### Computed distance to the site's neighbours and maximum gap near the Fermi level for silver-doped crystals

Each row holds one of 9 silver-doped crystals, together with its distance to the site's neighbours and maximum gap near the Fermi level. The values come from PBEsol calculations run in VASP 6.6.1.

```
crystal    crystal structure                      defect  mean distance to neighbours (Å)  max. gap near the Fermi level (eV)
Mg3Al2O6                 R3m  Ag-doped, cell of 44 atoms                            2.145                                2.20
SrTiO3      cubic perovskite  Ag-doped, cell of 40 atoms                            2.798                                1.91
MgZnTe2                P-4m2  Ag-doped, cell of 32 atoms                            2.739                                1.46
ZnBe3Te4                 R3m  Ag-doped, cell of 32 atoms                            2.662                                1.46
Zn6TeSeS4                 R3  Ag-doped, cell of 24 atoms                            2.532                                1.38
HfZnCu2S4                I-4  Ag-doped, cell of 32 atoms                            2.475                                1.29
MgZn2Te3                P3m1  Ag-doped, cell of 24 atoms                            2.717                                1.10
ZnCd3Se4               P-43m  Ag-doped, cell of 32 atoms                            2.579                                0.49
MnS                     R-3m  Ag-doped, cell of 28 atoms                            2.632                                0.29
```

The largest maximum gap near the Fermi level in the table belongs to Ag-doped Mg3Al2O6, at 2.20 eV, and the smallest to Ag-doped MnS, at 0.29 eV. Between distance to the site's neighbours and maximum gap near the Fermi level there is no evident trend across the listed crystals.